The table lists the calculated substitution energy, change in volume per atom and distance to the site's neighbours of 9 point defects in crystals that contain silicon. All values were obtained with SevenNet-0 in SevenNet.

\begin{tabular}{lrrrrr}
\hline
crystal & crystal structure & defect & substitution energy (eV) & change in volume (\%) & mean distance to neighbours (Å) \\
\hline
Ba5Si3 & P4/ncc & La-doped, cell of 32 atoms & -0.031 & -0.580 & 3.67 \\
WSiGe & I4mm & In-doped, cell of 27 atoms & 1.717 & 2.398 & 2.76 \\
Si3Ge5 & P3m1 & P-doped, cell of 32 atoms & 0.066 & -0.055 & 2.44 \\
BaSi2 & Pnma & P-doped, cell of 24 atoms & -0.584 & -0.197 & 2.39 \\
Zn2SiO4 & I-42d & Sb-doped, cell of 28 atoms & 2.564 & 4.276 & 2.25 \\
SiPbO3 & cubic perovskite & F-doped, cell of 40 atoms & -0.539 & 1.558 & 2.14 \\
LuScSi2O7 & C2 & F-doped, cell of 33 atoms & 1.332 & 1.977 & 2.05 \\
SiC & P3m1 & B-doped, cell of 40 atoms & 1.604 & 1.128 & 2.00 \\
Si3N4 & Fd-3m & Ga-doped, cell of 28 atoms & 2.445 & 2.296 & 1.91 \\
\hline
\end{tabular}

The highest substitution energy in the table is found for Sb-doped Zn2SiO4, at 2.564 eV, and the lowest for P-doped BaSi2, at −0.584 eV. Where the change in volume per atom is larger, the substitution energy is mostly higher too. An exception to this trend is F-doped SiPbO3: its change in volume per atom is larger than that of P-doped Si3Ge5 (1.558 % vs −0.055 %), yet its substitution energy is lower (−0.539 eV vs 0.066 eV).

All defects were treated as neutral. Their energies are given for exchange of atoms with the pure elements.